# Calculated change in volume per atom, maximum atomic spin moment and density of states near the Fermi level for point defects in crystals that contain manganese

For 11 point defects in crystals that contain manganese, change in volume per atom, maximum atomic spin moment and density of states near the Fermi level were computed with r2SCAN, using the unnamed code, and are collected below.

<table>
<tr><th>crystal</th><th>crystal structure</th><th>defect</th><th>change in volume (%)</th><th>max. spin moment of an atom (μB)</th><th>DOS within 0.4 eV of the Fermi level (states/eV per atom)</th></tr>
<tr><td>MnCo2Ge</td><td>Heusler</td><td>Ni-doped, cell of 32 atoms</td><td>0.5</td><td>3.322</td><td>0.34</td></tr>
<tr><td>MnAl</td><td>P4/mmm</td><td>Ga-doped, cell of 32 atoms</td><td>0.1</td><td>2.824</td><td>0.52</td></tr>
<tr><td>MnPt5P</td><td>P4/mmm</td><td>Ag-doped, cell of 28 atoms</td><td>0.6</td><td>4.304</td><td>0.36</td></tr>
<tr><td>MnFe2NiB2</td><td>Fmm2</td><td>Li-doped, cell of 36 atoms</td><td>0.1</td><td>2.911</td><td>0.46</td></tr>
<tr><td>MnAl2FeRh4</td><td>P4/mmm</td><td>Ag-doped, cell of 32 atoms</td><td>1.0</td><td>3.970</td><td>0.26</td></tr>
<tr><td>MnPt7</td><td>Fm-3m</td><td>Mg-doped, cell of 32 atoms</td><td>0.1</td><td>4.287</td><td>0.98</td></tr>
<tr><td>MnB2</td><td>P6/mmm</td><td>Se-doped, cell of 24 atoms</td><td>14.1</td><td>3.486</td><td>0.31</td></tr>
<tr><td>MgMnMo2N4</td><td>P-3m1</td><td>6.25% C</td><td>-0.5</td><td>3.969</td><td>0.18</td></tr>
<tr><td>MnAlCo2</td><td>Heusler</td><td>Cu-doped, cell of 32 atoms</td><td>0.6</td><td>3.022</td><td>0.69</td></tr>
<tr><td>MnAlGe</td><td>P4/nmm</td><td>Sn-doped, cell of 24 atoms</td><td>2.6</td><td>2.765</td><td>0.37</td></tr>
<tr><td>Mn2Fe3Ni7</td><td>Fmmm</td><td>4.76% Ag</td><td>1.8</td><td>3.604</td><td>0.61</td></tr>
</table>

Range of density of states near the Fermi level: from 0.18 states/eV per atom for MgMnMo2N4 with 6.25% C up to 0.98 states/eV per atom for Mg-doped MnPt7. For this set, maximum atomic spin moment shows no obvious dependence on density of states near the Fermi level.